All of the numbers in the following table come from calculations with PBE, run in VASP. They give the electron affinity, surface energy and ionisation energy of 11 films that contain silver.

```
crystal           crystal structure   film  electron affinity (eV)  surface energy (J/m²)  ionisation energy (eV)
Al2CuAgO4(11-20)              P-6m2  5.8 Å                    3.67                  1.069                    4.79
Ag2O3(010)                     Fdd2  6.5 Å                    6.50                  0.946                    6.64
CeAg2As2(11-20)               P-3m1  4.4 Å                    4.01                  0.721                    4.15
CrAgS2(11-20)                   R3m  7.1 Å                    4.82                  0.581                    4.91
Ba2AgSb(110)                Heusler  5.9 Å                    2.60                  0.412                    2.71
Li2AgSb(100)                   Cmcm  8.1 Å                    2.99                  0.378                    3.45
Na4AgCl5(100)                  Immm  6.0 Å                    3.49                  0.327                    5.02
Ag3BrCl2(100)                  Immm  8.0 Å                    4.61                  0.238                    5.79
Tl2Ag2AsCl(100)              Pmn2_1  9.2 Å                    3.71                  0.159                    4.26
CuAgF4(001)                  P2_1/c  5.7 Å                    6.95                  0.109                    7.03
CuAgBr2(11-20)                 P3m1  6.3 Å                    3.92                 -0.011                    5.55
```

There is a clear trend between the ionisation energy and the electron affinity. On the whole, the crystals with a higher ionisation energy also show a larger electron affinity. An exception can be found in Na4AgCl5(100) and CeAg2As2(11-20). With 5.02 eV, Na4AgCl5(100) has a higher ionisation energy than CeAg2As2(11-20) with 4.15 eV, yet its electron affinity (3.49 eV) is smaller than the electron affinity of CeAg2As2(11-20) (4.01 eV). Likewise, CuAgBr2(11-20) and CrAgS2(11-20) do not follow the pattern. With 5.55 eV, CuAgBr2(11-20) has the higher ionisation energy, compared with 4.91 eV for CrAgS2(11-20), and yet the electron affinity of CuAgBr2(11-20), which is 3.92 eV, is smaller than that of CrAgS2(11-20), which is 4.82 eV. If we separate the crystals that contain copper from the others, we find a mean ionisation energy of 5.79 eV for these 3 and 4.62 eV for the remaining ones.